# Surface energy, mean nearest-neighbour distance and density of states near the Fermi level across films with (001) faces that contain gold

The table lists the surface energy, mean nearest-neighbour distance and density of states near the Fermi level of 13 films with (001) faces that contain gold, calculated with PBEsol in VASP.

| crystal | crystal structure | film | surface energy (J/m²) | mean nearest-neighbour distance (Å) | DOS within 0.2 eV of the Fermi level (states/eV per atom) |
|---|---|---|---|---|---|
| AuSn2(001) | I4/mmm | 19.4 Å | 0.357 | 2.97 | 0.38 |
| AuSb2(001) | Pa-3 | 6.7 Å | 0.555 | 2.71 | 0.62 |
| Sr2AuC(001) | Cmcm | 7.5 Å | 0.589 | 2.67 | 1.27 |
| AuSn4(001) | Ccce | 13.1 Å | 0.622 | 2.77 | 0.47 |
| NiAuSn(001) | I4/mmm | 12.5 Å | 0.799 | 2.65 | 0.68 |
| Cd2Au3(001) | C2/m | 14.2 Å | 0.943 | 2.80 | 0.26 |
| Au(001) | fcc | 8.2 Å | 1.188 | 2.86 | 0.28 |
| Ni2AuSn(001) | Cmcm | 6.5 Å | 1.269 | 2.58 | 0.66 |
| BeAu(001) | P2_13 | 7.0 Å | 1.353 | 2.36 | 0.31 |
| MnAu2(001) | I4/mmm | 4.3 Å | 1.470 | 2.76 | 0.42 |
| AlAu2(001) | I4/mmm | 17.4 Å | 1.489 | 2.72 | 0.26 |
| AuPd2(001) | Cmcm | 7.9 Å | 1.709 | 2.74 | 1.32 |
| Hf2Au(001) | I4/mmm | 17.3 Å | 2.912 | 2.92 | 1.08 |

At 2.97 Å, the mean nearest-neighbour distance of AuSn2(001) is the largest in the set. BeAu(001) has the smallest, 2.36 Å. The mean nearest-neighbour distance gives no useful indication of the density of states near the Fermi level here.